The table below lists 17 crystals of three elements with their transverse speed of sound and elastic constant C44, all of them calculated with SG4 in VASP.

\begin{tabular}{lrrr}
\hline
crystal & structure & transverse speed of sound (km/s) & C44 (GPa) \\
\hline
Hg3PbTe4 & P-43m & 0.77 & 4.0 \\
ScCuSe2 & I-42d & 1.07 & 4.5 \\
AlAgTe2 & P-4m2 & 1.67 & 19.7 \\
Ga2TeSe2 & I4\_1md & 1.79 & 17.5 \\
Ga2In5As7 & R3m & 2.22 & 24.1 \\
Sc2GaAg & P4/mmm & 2.60 & 63.4 \\
HfCdN2 & I4\_1/amd & 2.97 & 102.0 \\
Sc2GaCu & P4/mmm & 2.99 & 70.7 \\
Sc2ZnGa & P4/mmm & 3.08 & 82.9 \\
MgGa2O4 & spinel & 3.86 & 111.5 \\
BaGeO3 & cubic perovskite & 4.04 & 150.1 \\
Al2CoRu & P4/mmm & 4.07 & 135.7 \\
MgGeN2 & I-42d & 4.18 & 135.5 \\
SrGeO3 & cubic perovskite & 4.50 & 148.7 \\
Ca2MgO3 & P-3m1 & 4.80 & 85.0 \\
CaGeO3 & cubic perovskite & 4.95 & 136.8 \\
MgAl2O4 & spinel & 5.25 & 142.1 \\
\hline
\end{tabular}

If you run down the column, MgAl2O4 has the highest transverse speed of sound at 5.25 km/s, and Hg3PbTe4 has the lowest at 0.77 km/s. Looking across the table, a higher transverse speed of sound tends to come with a higher elastic constant C44. An exception is Ca2MgO3: its transverse speed of sound is higher than that of BaGeO3 (4.80 km/s against 4.04 km/s), yet its elastic constant C44 is lower (85.0 GPa against 150.1 GPa). Another exception shows up when you put Sc2ZnGa next to HfCdN2. The transverse speed of sound of Sc2ZnGa is higher, 3.08 km/s to 2.97 km/s, while its elastic constant C44 is lower, 82.9 GPa to 102.0 GPa. In CaGeO3 4.95 km/s, SrGeO3 4.50 km/s, BaGeO3 4.04 km/s, one element steps down its group while the rest stay put, and each step lowers the transverse speed of sound.